### Density of states near the Fermi level and mean nearest-neighbour distance for a set of crystals that contain hafnium

We consider here 12 crystals that contain hafnium, whose density of states near the Fermi level and mean nearest-neighbour distance were computed with r2SCAN in the unnamed plane-wave code and are listed in the table that follows. It should be borne in mind that the mean atomic mass follows from the formula rather than from the calculations.

| crystal | DOS within 0.2 eV of the Fermi level (states/eV per atom) | mean nearest-neighbour distance (Å) | mean atomic mass (u) |
|---|---|---|---|
| HfNbO4 (R-3m) | 0.99 | 2.1669 | 56 |
| Hf2CuPt (P4/mmm) | 0.71 | 2.8177 | 154 |
| HfTiNbO6 (Imm2) | 0.53 | 2.1128 | 46 |
| Zr2HfTi2N5 (R3m) | 0.36 | 2.2059 | 53 |
| HfTiSnN3 (I4mm) | 0.34 | 2.2053 | 65 |
| ZrHfRuN3 (P3m1) | 0.34 | 2.2018 | 69 |
| HfTi3CN3 (Amm2) | 0.34 | 2.1455 | 47 |
| HfTaC2 (P-3m1) | 0.26 | 2.2984 | 96 |
| Hf3VN4 (Pmmm) | 0.23 | 2.2216 | 80 |
| ZrHfN2 (Pmmn) | 0.22 | 2.2670 | 74 |
| HfTiSi4 (Amm2) | 0.21 | 2.5218 | 56 |
| HfSi (Pnma) | 0.20 | 2.5775 | 103 |

The mean nearest-neighbour distance ranges from 2.1128 Å for HfTiNbO6 to 2.8177 Å for Hf2CuPt. There is a general tendency for the mean atomic mass to be higher in those crystals whose mean nearest-neighbour distance is larger. Compare HfTiSi4 with Hf3VN4. With 2.5218 Å against 2.2216 Å, HfTiSi4 has a larger mean nearest-neighbour distance, yet its mean atomic mass of 56 u is lower than the 80 u of Hf3VN4. Whether each of these crystals can be prepared is not something these calculations can establish, and a number of them exist only in theory.